Computed formation energy, mean nearest-neighbour distance and density for a set of crystals of space group P3_221 that contain oxygen

We begin with a table of 11 crystals of space group P3_221 that contain oxygen and their formation energy, mean nearest-neighbour distance and density. The values come from calculations with SevenNet-l3i5, carried out in SevenNet.

| crystal | formation energy (eV/atom) | mean nearest-neighbour distance (Å) | density (g/cm³) |
|---|---|---|---|
| InNO4 | −0.47 | 1.5134 | 4.97 |
| GaNO4 | −0.53 | 1.4618 | 3.83 |
| AlNO4 | −1.00 | 1.4451 | 2.71 |
| SnO2 | −1.32 | 1.9693 | 4.63 |
| AlBiO4 | −1.47 | 1.8198 | 5.08 |
| GeO2 | −1.61 | 1.7627 | 4.02 |
| AlSbO4 | −1.89 | 1.7872 | 3.66 |
| AlAsO4 | −1.98 | 1.7154 | 3.17 |
| AlPO4 | −2.66 | 1.5736 | 2.45 |
| SiO2 | −2.79 | 1.6254 | 2.48 |
| TiO2 | −3.01 | 1.8235 | 2.19 |

If we compare the density with the formation energy, we see a general tendency for a higher density to come with a higher formation energy. The tendency is not without exceptions. Compare AlBiO4 with GaNO4: the density of AlBiO4, 5.08 g/cm³, is higher than the 3.83 g/cm³ of GaNO4, and yet the formation energy of AlBiO4, −1.47 eV/atom, is lower than that of GaNO4, −0.53 eV/atom.